**Calculated effective hole mass and band gap for crystals that contain aluminium**

Below you'll find effective hole mass and band gap for 13 crystals that contain aluminium. These are calculated values (r2SCAN, run in VASP). The mean atomic mass isn't a calculated result. It follows directly from the formula.

| crystal | hole mass (mₑ) | band gap (eV) | mean atomic mass (u) |
|---|---|---|---|
| Al2SiO5 (P-1) | 2.41 | 6.6 | 20.3 |
| Al5P4N (Imm2) | 0.44 | 0.9 | 27.3 |
| Zr2Al2O7 (C2/m) | 1.65 | 4.1 | 31.7 |
| YScAlN3 (Cm) | 0.44 | 0.8 | 33.8 |
| Sc2AlInN4 (C2/m) | 0.66 | 2.0 | 36.0 |
| BaAl2SnO6 (I-42m) | 1.15 | 1.4 | 40.6 |
| AlGaInBP4 (Pm) | 0.27 | 0.9 | 43.3 |
| ScAl3In4N8 (Pm) | 0.67 | 1.4 | 43.6 |
| Al3In5N8 (C2/m) | 0.69 | 1.7 | 47.9 |
| Al2AgAuO4 (P-6m2) | 0.48 | 0.8 | 52.9 |
| Li2AlGaSe4 (I-4) | 0.56 | 3.2 | 53.3 |
| AlIn3N4 (P3m1) | 0.25 | 0.6 | 53.4 |
| LaLu2AlO6 (R3) | 2.55 | 4.5 | 61.2 |

Going up in effective hole mass, the band gap mostly goes up as well: a larger effective hole mass tends to come with a larger band gap. One exception is BaAl2SnO6 compared with Li2AlGaSe4: the effective hole mass of BaAl2SnO6 is larger (1.15 mₑ against 0.56 mₑ), but its band gap is smaller, at 1.4 eV against 3.2 eV. Likewise for Al2AgAuO4 and AlGaInBP4, the effective hole mass is larger for Al2AgAuO4 (0.48 mₑ, compared with 0.27 mₑ for AlGaInBP4), and still the band gap of Al2AgAuO4 is smaller (0.8 eV, compared with 0.9 eV). Of all the crystals listed, Al2SiO5 has the largest band gap and AlIn3N4 the smallest band gap: 6.6 eV and 0.6 eV, respectively. For the 5 crystals that contain oxygen, the mean band gap is 3.5 eV. For all the others it is 1.4 eV.